### Minimum direct gaps computed for a set of crystals of three elements

We calculated the minimum direct gaps of 7 crystals of three elements with r2SCAN+D4. The runs were done in the unnamed code. The table below collects the results. Structural relaxation preceded these calculations and used PBEsol. The calculations do not produce the mean atomic mass. We obtain it from the formula of each crystal.

| crystal | structure | minimum direct gap (eV) | mean atomic mass (u) |
|---|---|---|---|
| Na3I2Br | P-6m2 | 3.97 | 67.1 |
| Al2GaAs3 | P3m1 | 1.61 | 58.1 |
| KAgTe | P4/nmm | 1.33 | 91.5 |
| Na3SbSe4 | I-43m | 1.29 | 63.3 |
| Cd4HgTe5 | I-4 | 0.91 | 128.8 |
| In2AsP | R3m | 0.51 | 83.9 |
| GaIn3N4 | R3m | 0.15 | 58.8 |

Knowing the minimum direct gap of a crystal here does not indicate its mean atomic mass in any clear way. At 3.97 eV, Na3I2Br shows the largest minimum direct gap of the set. GaIn3N4 shows the smallest, with 0.15 eV.